Data for crystals that contain barium: calculated elastic constant C11 and longitudinal speed of sound

This table collects calculated elastic constant C11 and longitudinal speed of sound for 17 crystals that contain barium. The method throughout is PBEsol, and the program is the unnamed code.

| crystal | structure | C11 (GPa) | longitudinal speed of sound (km/s) |
|---|---|---|---|
| BaSrTa2O6 | P4/mmm | 403.56 | 6.11 |
| Ba2ZrTaO6 | Fm-3m | 348.13 | 6.30 |
| BaSr2Ti3O9 | P-3m1 | 341.47 | 7.84 |
| BaHf2PbO6 | P4/mmm | 340.01 | 5.67 |
| Ba2ZrPdO6 | Fm-3m | 328.93 | 6.49 |
| Ba2ZrTiO6 | P4/mmm | 319.41 | 7.05 |
| BaSrMn2O6 | Fm-3m | 316.64 | 7.27 |
| Ba3ZrSn2O9 | P-3m1 | 281.54 | 6.41 |
| BaNaZr2O6 | P4/mmm | 250.90 | 6.95 |
| BaPd5 | P6/mmm | 165.67 | 4.36 |
| Ba3Sc2O6 | I4/mmm | 159.29 | 5.50 |
| BaSrCu2S2F2 | P4mm | 132.38 | 4.66 |
| Ba3Y2O6 | I4/mmm | 132.38 | 4.96 |
| Ba2AlOsSe6 | Fm-3m | 107.10 | 3.86 |
| BaCa3Sb2O | I4mm | 91.65 | 4.13 |
| BaSrPCl | P4/mmm | 68.34 | 4.22 |
| BaBi | P-6m2 | 44.96 | 2.66 |

The longitudinal speed of sound and the elastic constant C11 tend to go together here. Where the longitudinal speed of sound is higher, the elastic constant C11 is mostly higher as well. BaSrMn2O6 and BaSrTa2O6 show an exception. The longitudinal speed of sound is higher for BaSrMn2O6 (7.27 km/s, against 6.11 km/s for BaSrTa2O6), yet the elastic constant C11 of BaSrMn2O6 is lower: 316.64 GPa against 403.56 GPa. A mean longitudinal speed of sound of 6.22 km/s is found for the 12 crystals that contain oxygen, against 3.95 km/s for all other crystals in the table.